Change in volume per atom, distance to the site's neighbours and maximum gap near the Fermi level in a set of aluminium-doped crystals

The table below lists the change in volume per atom, distance to the site's neighbours and maximum gap near the Fermi level of 12 aluminium-doped crystals, and every value in it was calculated with PBEsol in VASP.

```
crystal    crystal structure                      defect  change in volume (%)  mean distance to neighbours (Å)  max. gap near the Fermi level (eV)
MgF2                P4_2/mnm  Al-doped, cell of 24 atoms                 1.771                             1.87                                6.42
La3BePS4               P-43m  Al-doped, cell of 36 atoms                 1.415                             2.22                                1.52
ZnBe3Te4                 R3m  Al-doped, cell of 32 atoms                 1.785                             2.63                                1.33
CdS                 wurtzite  Al-doped, cell of 36 atoms                -0.425                             2.30                                1.10
Mg3AsP                  Pmm2  Al-doped, cell of 30 atoms                -0.893                             2.49                                1.09
Ga2HgSe4                 I-4  Al-doped, cell of 35 atoms                -0.042                             2.42                                0.95
Mg2Cd3Te5                R3m  Al-doped, cell of 30 atoms                -0.025                             2.70                                0.94
Zn5Cd3S8                P3m1  Al-doped, cell of 48 atoms                 0.921                             2.31                                0.93
ZrSiC2                P6_3mc  Al-doped, cell of 32 atoms                 0.899                             2.06                                0.81
CdPbTeS                  R3m  Al-doped, cell of 28 atoms                -1.195                             2.72                                0.49
SiSn                     R3m  Al-doped, cell of 30 atoms                -1.129                             2.53                                0.31
CdSnO3                   R32  Al-doped, cell of 30 atoms                -2.630                             2.02                                0.27
```

There is a clear trend between the maximum gap near the Fermi level and the change in volume per atom. On the whole, the crystals with a larger maximum gap near the Fermi level also show a larger change in volume per atom. Not every pair follows the trend, however. Al-doped CdS has a larger maximum gap near the Fermi level than Al-doped Zn5Cd3S8, with 1.10 eV compared with 0.93 eV, but its change in volume per atom of -0.425 % is smaller than the 0.921 % of Al-doped Zn5Cd3S8. Averaged over the 5 crystals that contain cadmium, the change in volume per atom is -0.671 %. For all the other crystals, the average is 0.544 %. Reading down the column, we find that the change in volume per atom is largest for Al-doped ZnBe3Te4, at 1.785 %, and smallest for Al-doped CdSnO3, at -2.630 %.